Listed here are 10 crystals of the Cu3Au type together with their degree of spin polarisation near the Fermi level and bulk modulus, each obtained from a PBEsol calculation in VASP 6.6.1.

| crystal | degree of spin polarisation (%) | bulk modulus (GPa) |
|---|---|---|
| GdPt3 | 2.79 | 194.64 |
| VAu3 | 41.66 | 162.22 |
| Fe3Mo | 42.27 | 282.09 |
| ScNi3 | 42.68 | 165.06 |
| NiPd3 | 52.19 | 204.17 |
| Mn3Ge | 62.10 | 216.77 |
| CoPd3 | 64.27 | 204.61 |
| HfCo3 | 66.39 | 203.27 |
| TmMg3 | 74.04 | 34.49 |
| AlCo3 | 77.55 | 205.55 |

The bulk modulus ranges from 34.49 GPa for TmMg3 to 282.09 GPa for Fe3Mo. Within this table there is no discernible connection between the bulk modulus and the degree of spin polarisation near the Fermi level.